For 6 crystals of space group Pn-3m, the density, band gap and volume per atom were calculated with PBE using the unnamed plane-wave code, and the results are collected in the table below. Unlike the other columns, the mean atomic mass is taken from the formula rather than from the calculations.

| crystal | density (g/cm³) | band gap (eV) | mean atomic mass (u) | volume per atom (Å³) |
|---|---|---|---|---|
| Mg3P2 | 2.05 | 1.1 | 27 | 21.867 |
| Mg3As2 | 3.08 | 0.5 | 45 | 24.023 |
| Mg3Sb2 | 3.54 | 0.3 | 63 | 29.671 |
| Cd3P2 | 5.42 | 0.0 | 80 | 24.455 |
| Cd3As2 | 6.00 | 0.0 | 97 | 26.980 |
| Al2NiCu5 | 7.25 | 0.0 | 54 | 12.316 |

The band gap and the density broadly move in opposite directions: entries whose band gap is larger mostly have a density that is lower. Splitting the table, the 3 entries that contain magnesium average 0.6 eV in band gap, compared with 0.0 eV for the others.

With PBE, calculated band gaps tend to come out smaller than those measured.